We calculated the outward shift of the neighbours and maximum shift of a host atom of 10 point defects in crystals that contain nitrogen at the PET-OMAD-S level with UPET. The values are listed in the table below.

| crystal | crystal structure | defect | mean outward shift of neighbours (Å) | max. shift of a host atom (Å) |
|---|---|---|---|---|
| Ti3AlN4 | P-43m | Al vacancy, cell of 31 atoms | 0.299 | 0.299 |
| ZrTi5N6 | P-3m1 | Ti vacancy (site 1 of 3), cell of 47 atoms | 0.073 | 0.091 |
| TiMoN2 | P-3m1 | Ti vacancy, cell of 35 atoms | 0.070 | 0.112 |
| Ti2CN | R-3m | Ti vacancy, cell of 27 atoms | 0.062 | 0.090 |
| VMoN2 | P-3m1 | Mo-on-V antisite, cell of 36 atoms | 0.056 | 0.058 |
| Ti2AlN | Cmcm | N vacancy, −0.5% biaxial strain in the (10-10) plane, cell of 31 atoms | 0.039 | 0.054 |
| ScAlN2 | C2/m | N vacancy (next to 2 Al and 4 Sc), cell of 23 atoms | 0.026 | 0.079 |
| Ti5CN4 | C2/m | C-on-N antisite (site 2 of 2), cell of 30 atoms | -0.016 | 0.026 |
| LiTa2InN4 | I-4m2 | Li-on-In antisite, cell of 32 atoms | -0.023 | 0.169 |
| Al3GaPN3 | P3m1 | N vacancy (next to 1 Al and 3 Ga), cell of 31 atoms | -0.105 | 0.237 |

Within this set, the maximum shift of a host atom shows no systematic dependence on the outward shift of the neighbours. Taking the 4 entries that contain aluminium separately, we obtain a mean maximum shift of a host atom of 0.167 Å, against 0.091 Å for the rest of the table. The Al vacancy in Ti3AlN4 shows the largest maximum shift of a host atom of all entries, 0.299 Å. At the other end of the range lies the C-on-N antisite in Ti5CN4, with 0.026 Å.